### Values of volume per atom and density in crystals of space group F-43m

For 19 crystals of space group F-43m, the volume per atom and density given below were calculated with PBE using the unnamed code. The mean atomic mass is not a calculated result but follows directly from the chemical formula.

| crystal | volume per atom (Å³) | density (g/cm³) | mean atomic mass (u) |
|---|---|---|---|
| BeH8 | 4.88 | 0.6 | 1.90 |
| Al5As | 32.19 | 1.8 | 34.97 |
| In2SiS5 | 35.93 | 2.4 | 52.25 |
| C5N | 8.22 | 2.5 | 12.34 |
| GeB4P | 13.09 | 3.1 | 24.47 |
| TiB6 | 8.32 | 3.2 | 16.10 |
| Ba8H | 57.74 | 3.5 | 122.18 |
| Tl2I5 | 67.96 | 3.6 | 149.04 |
| Ca2Cu5 | 25.73 | 3.7 | 56.84 |
| MnSnS4 | 19.26 | 4.3 | 50.31 |
| Ge4P | 22.79 | 4.7 | 64.30 |
| WGe5 | 31.73 | 4.8 | 91.17 |
| HfH8 | 5.37 | 6.4 | 20.73 |
| TaSiH4 | 9.12 | 6.5 | 35.51 |
| NaOs2H6 | 9.31 | 8.1 | 45.50 |
| Mo5Si | 16.17 | 8.7 | 84.64 |
| HfO2 | 10.74 | 10.8 | 70.16 |
| Ta2Sn | 23.47 | 11.3 | 160.20 |
| Ta5Si | 18.73 | 13.8 | 155.47 |

On the whole, the mean atomic mass increases with the volume per atom, though the trend admits exceptions. Al5As has a larger volume per atom than Mo5Si (32.19 Å³ against 16.17 Å³), yet its mean atomic mass is lower, at 34.97 u against 84.64 u. Among the crystals listed, Tl2I5 has the largest volume per atom, at 67.96 Å³, and BeH8 the smallest volume per atom, at 4.88 Å³.